**Calculated values of bulk modulus, elastic constant C44, elastic constant C11 and shear modulus for crystals of three elements**

The following table collects the calculated bulk modulus, elastic constant C44, elastic constant C11 and shear modulus of 11 crystals of three elements. The calculations were carried out in VASP at the N12 level.

| crystal | bulk modulus (GPa) | C44 (GPa) | C11 (GPa) | shear modulus (GPa) |
|---|---|---|---|---|
| MgSiO3 (R3c) | 241.2 | 143.97 | 495.95 | 155 |
| MgTiO3 (R3c) | 170.5 | 69.22 | 324.16 | 83 |
| BaTiO3 (cubic perovskite) | 178.1 | 126.48 | 310.69 | 115 |
| BaSiO3 (cubic perovskite) | 204.4 | 224.79 | 288.75 | 136 |
| BaGeO3 (cubic perovskite) | 159.0 | 153.90 | 260.34 | 116 |
| BaTiO3 (R3m) | 109.8 | 37.44 | 249.49 | 49 |
| LuAuO2 (P6_3/mmc) | 130.6 | 12.21 | 189.03 | 34 |
| BeCu3S4 (P-43m) | 95.7 | 42.08 | 127.47 | 34 |
| AlAuTe2 (I-42d) | 54.0 | 28.19 | 72.45 | 21 |
| LiGaSe2 (I-42d) | 39.0 | 28.67 | 56.14 | 19 |
| MgHgTe2 (I-42d) | 36.1 | 18.69 | 46.45 | 13 |

The bulk modulus and the shear modulus tend to rise together across the table. A counterexample is provided by MgTiO3 and BaGeO3. The bulk modulus is 170.5 GPa for MgTiO3 and 159.0 GPa for BaGeO3, so that of MgTiO3 is higher. The shear modulus is 83 GPa for MgTiO3 and 116 GPa for BaGeO3, so that of MgTiO3 is lower. Of all crystals listed, MgSiO3 has the highest bulk modulus (241.2 GPa) and MgHgTe2 the lowest (36.1 GPa). The mean bulk modulus is 170.5 GPa over the 7 crystals that contain oxygen and 56.2 GPa over the remaining ones.